This table gives calculated shear modulus, elastic constant C33 and volume per atom for 13 crystals of space group R-3m. The method is MACE-MPA-0, and the program is MACE 0.3.16.

```
crystal	shear modulus (GPa)	C33 (GPa)	volume per atom (Å³)
LuNbC2	136.7	334.56	12.80
Sc4GaN5	132.5	421.68	11.10
LaZrN2	113.8	356.44	14.71
Nb5C2N3	73.1	344.49	11.18
Ti2InFe4As	72.2	268.50	13.08
Mg2GaIn3O8	58.2	237.65	12.57
LiTiO2	55.8	187.86	9.38
AlInCu2O4	44.0	379.69	12.27
LaYSb2	32.4	83.16	32.54
Ni4CuAuSn2	26.6	233.97	14.10
CaSnSe2	25.3	76.59	27.88
Na2Li4InSb	17.8	53.15	20.97
SrCaCl4	10.9	47.25	27.37
```

LuNbC2 has the highest shear modulus in the table, 136.7 GPa, and SrCaCl4 has the lowest, at 10.9 GPa. The elastic constant C33 and the shear modulus tend to rise together: a higher elastic constant C33 usually comes with a higher shear modulus. The tendency does not hold for AlInCu2O4 and LuNbC2. The elastic constant C33 of AlInCu2O4 is higher (379.69 GPa against 334.56 GPa), but its shear modulus is lower (44.0 GPa against 136.7 GPa). A mean shear modulus of 106.5 GPa holds for the 3 crystals that contain nitrogen, against 48.0 GPa for the rest.